Calculated effective hole mass and band gap for crystals that contain oxygen

Below are effective hole mass and band gap for 9 crystals that contain oxygen. They come from calculations with revPBE, carried out in FLEUR. These calculations start from structures relaxed earlier with PBEsol.

\begin{tabular}{lrr}
\hline
crystal & hole mass (mₑ) & band gap (eV) \\
\hline
Li2TaNbO6 (R-3) & 1.8 & 2.9 \\
CeO2 (fluorite) & 1.5 & 2.0 \\
YNbO4 (P-4m2) & 1.3 & 1.7 \\
ZrTiPb2O6 (P4/mmm) & 0.5 & 1.7 \\
BaTiPbO4 (I4mm) & 0.8 & 1.6 \\
Sr2ZnTeO6 (Fm-3m) & 1.1 & 1.5 \\
BaSrZnTeO6 (F-43m) & 1.2 & 1.3 \\
Au4SO (P-43m) & 0.3 & 1.2 \\
Ag4SO (P-43m) & 0.5 & 0.9 \\
\hline
\end{tabular}

Broadly, a larger band gap comes with a larger effective hole mass in this table, although the pattern is not strict. ZrTiPb2O6 and BaSrZnTeO6 go against this tendency. ZrTiPb2O6 has the larger band gap (1.7 eV against 1.3 eV), yet its effective hole mass is smaller (0.5 mₑ against 1.2 mₑ).